Films that contain aluminium compared by ionisation energy, minimum direct gap and electron affinity

For 6 films that contain aluminium, the ionisation energy, minimum direct gap and electron affinity were calculated with revPBE+D3(BJ), using SIESTA. The results are collected in the table that follows. Before these calculations, the structures were relaxed with a different method, PBEsol.

```
crystal             crystal structure    film  ionisation energy (eV)  minimum direct gap (eV)  electron affinity (eV)
LiAlO2(001)                  P4_12_12   7.8 Å                    6.21                      3.9                   2.304
AlGaInN3(100)                    P2_1  14.7 Å                    5.24                      1.6                   3.626
GaAlSb2(11-20)                    R3m   4.3 Å                    4.72                      1.5                   3.400
AlB2N3(11-20)                    P3m1   8.2 Å                    5.12                      2.4                   2.875
AlGa2AsP2(010)                     Cm   5.9 Å                    5.14                      0.7                   4.783
Al3In2As2P3(11-20)                R3m   4.0 Å                    5.46                      2.2                   3.431
```

Broadly speaking, minimum direct gap and electron affinity move in opposite directions in this table. The trend fails for AlGaInN3(100) against GaAlSb2(11-20): AlGaInN3(100) leads in minimum direct gap (1.6 eV against 1.5 eV), but its electron affinity is larger (3.626 eV against 3.400 eV).

The 3 crystals that contain gallium have a mean minimum direct gap of 1.3 eV, the others one of 2.8 eV. The spread in minimum direct gap is bounded by AlGa2AsP2(010), at 0.7 eV, and LiAlO2(001), at 3.9 eV.